Table of net spin moment per atom and band gap for a set of crystals that contain ruthenium

This report covers 8 crystals that contain ruthenium. Their net spin moment per atom and band gap were obtained from r2SCAN calculations carried out in Quantum ESPRESSO 7.5 and are given in the following table. The geometries were not relaxed in the present calculations. They had been relaxed earlier with PBEsol. The mean atomic mass listed in the table is not a result of the calculations but follows directly from the chemical formula.

```
crystal     structure  mean atomic mass (u)  net moment per atom (μB)  band gap (eV)
CoRu             P3m1                  80.0                      0.85           0.00
CoRu        CsCl type                  80.0                      2.04           0.00
MnRu2Si       Heusler                  71.3                      0.77           0.00
NbCoNiRu         Pmmm                  77.9                      0.37           0.00
Ba2LaRuO6         R-3                  61.1                      0.30           1.28
Sr3LiRuO6        R-3c                  42.4                      0.27           1.33
BaSrLaRuO6         R3                  56.1                      0.30           1.35
Sr2LaRuO6         R-3                  51.1                      0.30           1.38
```

The 4 crystals that contain oxygen have a mean band gap of 1.33 eV, compared with 0.00 eV for the others. In general, the larger the band gap, the lower the mean atomic mass, with some exceptions. This does not hold for BaSrLaRuO6 and Sr3LiRuO6. The band gap is 1.35 eV for BaSrLaRuO6 and 1.33 eV for Sr3LiRuO6, while the mean atomic mass is 56.1 u and 42.4 u, so the mean atomic mass of BaSrLaRuO6 is higher.